## Table of density and minimum optical phonon frequency, crystals of two elements

Below are 14 crystals of two elements with their density and minimum optical phonon frequency. Each value was computed in SevenNet at the SevenNet-l3i5+D3(BJ) level.

| crystal | density (g/cm³) | min. optical phonon at Γ (cm⁻¹) |
|---|---|---|
| WSe2 (P6_3/mmc) | 9.5 | 16 |
| SiI3 (C2/m) | 4.2 | 20 |
| Sn3N4 (P6_3/m) | 5.7 | 57 |
| KN3 (P4/mmm) | 2.0 | 78 |
| Sc2O3 (R3m) | 3.7 | 126 |
| K3Bi (Fm-3m) | 3.5 | 65 |
| As2S3 (C2/m) | 4.0 | 62 |
| SiO2 (P3_121) | 2.6 | 128 |
| HgBr2 (Cmc2_1) | 6.3 | 13 |
| ZnS (P6_3mc) | 4.1 | 40 |
| As2Te3 (C2/m) | 6.4 | 35 |
| Ge3As4 (I-43d) | 5.6 | 25 |
| KN3 (R-3m) | 1.6 | 120 |
| TiS3 (P2_1/m) | 3.4 | 83 |

The minimum optical phonon frequency is highest for SiO2 and lowest for HgBr2. The two values are 128 cm⁻¹ and 13 cm⁻¹. In most cases, where the minimum optical phonon frequency is higher, the density is lower. Not all pairs follow the trend. Sc2O3 has a higher minimum optical phonon frequency than KN3 (P4/mmm) (126 cm⁻¹ vs. 78 cm⁻¹). Its density is higher, though: 3.7 g/cm³ vs. 2.0 g/cm³.